Point defects in crystals that contain indium: distance to the site's neighbours and change in volume per atom

Calculations with N12 in VASP 6.6.1 give the distance to the site's neighbours and change in volume per atom of the 8 point defects in crystals that contain indium listed in the table below.

```
crystal      crystal structure                      defect  mean distance to neighbours (Å)  change in volume (%)
In2O3                     R-3c                    6.25% Au                           2.2233                 0.311
Ti2InN                P6_3/mmc  Se-doped, cell of 32 atoms                           2.3344                 3.856
CuInS2                   P-4m2  Br-doped, cell of 32 atoms                           2.7938                 3.043
Al5InSb3As3               P3m1  Pb-doped, cell of 48 atoms                           2.7518                 1.066
In2Pt             antifluorite                    3.85% Ga                           2.6426                -0.826
ScInSe2                    R3m  Br-doped, cell of 28 atoms                           2.7772                 1.676
InAs               zinc blende  Ca-doped, cell of 32 atoms                           2.7897                 1.390
InAgSe2                   R-3m  Hg-doped, cell of 28 atoms                           2.8644                -0.145
```

For the crystals at hand, the distance to the site's neighbours does not follow the change in volume per atom in any recognisable way.